Using GPAW 26.7.0 with PBE, the distance to the site's neighbours and substitution energy were calculated for 13 chlorine-doped crystals, and the table below gives the values.

```
crystal    crystal structure                                                              defect  mean distance to neighbours (Å)  substitution energy (eV)
SnPbSeS                 Pmm2                                          Cl-doped, cell of 32 atoms                             3.14                    -0.230
Ta4SeS                     –                                   Cl-doped, sheet, cell of 24 atoms                             3.09                     0.681
NaBr               rock salt                                          Cl-doped, cell of 32 atoms                             2.93                    -0.336
ZnCd3Te4               P-43m                                          Cl-doped, cell of 32 atoms                             2.89                     0.285
Y2C2IBr                    –                                   Cl-doped, sheet, cell of 24 atoms                             2.83                    -0.380
SnS2                   Fd-3m                                          Cl-doped, cell of 24 atoms                             2.81                    -0.407
GeS                        –                                   Cl-doped, sheet, cell of 32 atoms                             2.75                     0.596
GeSe                       –                                   Cl-doped, sheet, cell of 32 atoms                             2.68                     0.633
Na2Ga2Se3               C2/m                                          Cl-doped, cell of 28 atoms                             2.62                     0.383
Se                      Pbam                                          Cl-doped, cell of 32 atoms                             2.60                    -0.085
ZnGeSeC                  R3m                                          Cl-doped, cell of 28 atoms                             2.52                    -0.320
GeSe2                  I-42d                                          Cl-doped, cell of 24 atoms                             2.45                     0.188
ZnBeS2                  P3m1  Cl-doped, −3% biaxial strain in the (0001) plane, cell of 36 atoms                             2.40                     2.405
```

No clear relation between distance to the site's neighbours and substitution energy appears in this table. Among these crystals, the highest substitution energy belongs to Cl-doped ZnBeS2 (2.405 eV) and the lowest substitution energy to Cl-doped SnS2 (-0.407 eV). Only neutral defects are treated. For their energies, atoms are exchanged with the pure elements.